**Numerical results for crystals that contain aluminium: densities of states near the Fermi level**

Listed below are 8 crystals that contain aluminium with their densities of states near the Fermi level, calculated in VASP at the AM05 level. The mean atomic mass follows from the chemical formula and is not a result of the calculations. These results do not establish that all listed crystals can be made, and some of them are known only on paper.

| crystal | structure | DOS within 0.2 eV of the Fermi level (states/eV per atom) | mean atomic mass (u) |
|---|---|---|---|
| AlWN2 | Imm2 | 0.316 | 59.71 |
| Al4Ni3Pt | Pm | 0.351 | 59.89 |
| Hf4AlGeC2 | P-6m2 | 0.359 | 104.70 |
| Al3Ni2Ru | P4/mmm | 0.379 | 49.90 |
| Ti4AlGeC2 | P-6m2 | 0.386 | 39.39 |
| TaAlCo2 | P4/mmm | 0.709 | 81.45 |
| MnAlNiSn | F-43m | 0.752 | 64.83 |
| AlCo2Mo | Cmmm | 0.799 | 60.20 |

Ordering the crystals by mean atomic mass gives no recognisable order in the density of states near the Fermi level.